## Density and volume per atom for a set of crystals of space group R-3m

Given below are density and volume per atom of 12 crystals of space group R-3m, as calculated with PET-OMat-S using UPET. The mean atomic mass column is fixed by composition and is not a result of the calculations.

| crystal | mean atomic mass (u) | density (g/cm³) | volume per atom (Å³) |
|---|---|---|---|
| K3Ag3As2 | 73.84 | 4.23 | 28.99 |
| InCuSe2 | 84.08 | 6.76 | 20.66 |
| CdNiO2 | 50.78 | 7.41 | 11.39 |
| LaSb5O12 | 52.21 | 5.92 | 14.65 |
| Ge2Sn3 | 100.28 | 5.25 | 31.72 |
| LiCoO2 | 24.47 | 4.99 | 8.13 |
| ZrHfS4 | 66.33 | 5.70 | 19.33 |
| AlNi | 42.84 | 5.67 | 12.56 |
| Li7Ag2N3 | 25.53 | 3.59 | 11.82 |
| Ga | 69.72 | 5.06 | 22.87 |
| Co4Rh | 67.73 | 9.60 | 11.71 |
| Zr3Si3N8 | 33.57 | 5.02 | 11.11 |

- Where the volume per atom is larger, the mean atomic mass is usually higher as well.
- Compare LaSb5O12 (volume per atom 14.65 Å³, mean atomic mass 52.21 u) with Co4Rh (volume per atom 11.71 Å³, mean atomic mass 67.73 u). LaSb5O12 has the larger volume per atom, yet the lower mean atomic mass.
- The largest volume per atom is found for Ge2Sn3 (31.72 Å³), the smallest for LiCoO2 (8.13 Å³).